### Calculated volume per atom, shear modulus, bulk modulus and lattice parameter c for crystals of space group P6/mmm

Calculations with CHGNet 0.3.0 in the chgnet package gave the volume per atom, shear modulus, bulk modulus and lattice parameter c listed here. The table holds 7 crystals of space group P6/mmm.

| crystal | volume per atom (Å³) | shear modulus (GPa) | bulk modulus (GPa) | c (Å) |
|---|---|---|---|---|
| Ti | 17.379 | 4 | 66.9 | 2.822 |
| Zr | 23.167 | 10 | 96.2 | 3.059 |
| CaZn5 | 17.883 | 17 | 61.3 | 4.225 |
| CaPd5 | 18.638 | 29 | 104.3 | 4.479 |
| CaCu5 | 15.134 | 32 | 85.8 | 4.025 |
| NbB2 | 9.422 | 50 | 288.6 | 3.398 |
| CaNi5 | 13.612 | 56 | 134.5 | 3.937 |

The shear modulus ranges from 4 GPa for Ti to 56 GPa for CaNi5. Bulk modulus and shear modulus tend to go together. Where the bulk modulus is higher, the shear modulus is usually higher too. The tendency does not hold for Ti and CaZn5. The bulk modulus is 66.9 GPa for Ti and 61.3 GPa for CaZn5. The shear modulus is 4 GPa for Ti and 17 GPa for CaZn5, so lower for Ti.